The table lists 8 crystals of space group P6_3/mmc with their elastic constant C12, volume per atom and density. All values were calculated with PBEsol in the unnamed plane-wave code.

```
crystal  C12 (GPa)  volume per atom (Å³)  density (g/cm³)
ZnWN2          207                   9.7            11.82
Ni3Pd          171                  11.5            10.16
HfTiSi         109                  16.2             8.68
CeNiAs         113                  18.5             8.18
In3Co           45                  23.0             7.28
Zr2InC          69                  17.9             7.16
Zr2GaC          77                  16.6             6.61
Zr2AlC          67                  17.0             5.41
```

ZnWN2 has the highest elastic constant C12 in the table, at 207 GPa. In3Co has the lowest elastic constant C12, at 45 GPa. On the whole, a crystal with a higher elastic constant C12 also has a higher density. This is a tendency, not a law. Zr2GaC and In3Co break the pattern. With 77 GPa against 45 GPa, Zr2GaC has the higher elastic constant C12. Its density of 6.61 g/cm³ is lower than the 7.28 g/cm³ of In3Co. 3 crystals in the table contain zirconium. Their mean elastic constant C12 is 71 GPa. The rest average 129 GPa.